The table lists band gap and density for 11 crystals that contain oxygen, calculated with MS1 in VASP. Only the mean atomic mass is not a calculated quantity, as it is set by the formula.

| crystal | mean atomic mass (u) | band gap (eV) | density (g/cm³) |
|---|---|---|---|
| GdGa3O6 (C2/m) | 46.2 | 2.9 | 6.07 |
| Mg2TaO3 (P-3m1) | 46.3 | 0.0 | 7.89 |
| PbO2 (Pa-3) | 79.7 | 0.0 | 10.02 |
| Ca3GeO (Pm-3m) | 41.8 | 0.3 | 3.22 |
| Ca6SiGeO2 (P4/mmm) | 37.3 | 0.4 | 2.89 |
| Hf3GeO8 (Pmmm) | 61.3 | 2.0 | 8.64 |
| ReO3 (P6_322) | 58.6 | 0.0 | 8.44 |
| ReO3 (ReO3 type) | 58.6 | 0.0 | 7.27 |
| Si3GeO8 (Pmmm) | 23.7 | 4.7 | 4.79 |
| Ca3SiO (Pm-3m) | 32.9 | 0.4 | 2.56 |
| Mg2VO3 (C2/m) | 24.6 | 1.4 | 4.26 |

PbO2 shows the highest density here (10.02 g/cm³), while Ca3SiO shows the lowest (2.56 g/cm³). Crystals whose mean atomic mass is higher tend to have a higher density as well. An exception: Ca6SiGeO2 has the higher mean atomic mass (37.3 u against 23.7 u for Si3GeO8) but a lower density (2.89 g/cm³ against 4.79 g/cm³). Ca6SiGeO2 is less dense than Si3GeO8 although its atoms are heavier, because they take up more room: a volume per atom of 21.42 Å³ against 8.23 Å³. Crystals that contain calcium (3 in all) average 2.89 g/cm³ in density, against 7.17 g/cm³ for the remaining ones.